# Formation energy and mean nearest-neighbour distance of crystals that contain magnesium

Each row of the table is one of 7 crystals that contain magnesium, and the columns give its formation energy and mean nearest-neighbour distance. The numbers were calculated in VASP with r2SCAN.

| crystal | formation energy (eV/atom) | mean nearest-neighbour distance (Å) |
|---|---|---|
| Mg3Si2GeSb6 (P31m) | 0.021 | 2.63 |
| MgZrAlIr (F-43m) | -0.752 | 2.78 |
| Mg2AsBr (R3m) | -0.923 | 2.55 |
| Mg4Te2SeS (P-42m) | -1.271 | 2.58 |
| Mg3SeS2 (P3m1) | -1.584 | 2.47 |
| Sr2CaMgC4O12 (Pm) | -2.384 | 1.51 |
| Mg2ScPO2 (I4/mmm) | -2.409 | 2.15 |

Mg3Si2GeSb6 has the highest formation energy in the table, at 0.021 eV/atom. The lowest formation energy belongs to Mg2ScPO2, at -2.409 eV/atom. Across the table, a larger mean nearest-neighbour distance tends to go with a higher formation energy. Compare MgZrAlIr with Mg3Si2GeSb6. Although MgZrAlIr has the larger mean nearest-neighbour distance (2.78 Å, against 2.63 Å), its formation energy of -0.752 eV/atom is lower than the 0.021 eV/atom of Mg3Si2GeSb6. Mg3Si2GeSb6 (2.63 Å) and Mg4Te2SeS (2.58 Å) are close in mean nearest-neighbour distance, but their formation energies differ clearly, at 0.021 eV/atom and -1.271 eV/atom.